**Computed maximum atomic spin moment and gap between filled and empty levels for point defects in crystals that contain oxygen**

For 7 point defects in crystals that contain oxygen, the maximum atomic spin moment and gap between filled and empty levels were obtained from r2SCAN calculations in VASP and are collected in the following table. All calculations were performed on geometries previously relaxed with PBEsol.

| crystal | crystal structure | defect | max. spin moment of an atom (μB) | gap between filled and empty levels (eV) |
|---|---|---|---|---|
| La3Al3N2O6 | Cm | Al vacancy (4-fold site), cell of 27 atoms | 0.817 | 0.000 |
| Li2WSnO6 | R3 | W vacancy, cell of 39 atoms | 0.745 | 1.113 |
| ZrTiSi2O8 | Pm | 6.25% N | 0.577 | 1.698 |
| K2NbSbO6 | Amm2 | 8.33% N | 0.567 | 0.000 |
| SiGe2SnO8 | Cmmm | Ge vacancy, cell of 23 atoms | 0.522 | 0.000 |
| ZrHfTiGeO8 | I-4 | F interstitial, cell of 25 atoms | 0.234 | 0.295 |
| Na2TaNbO6 | R3 | Hf-doped, cell of 40 atoms | 0.115 | 0.043 |

For the crystals in the table, the gap between filled and empty levels gives no clear indication of the maximum atomic spin moment.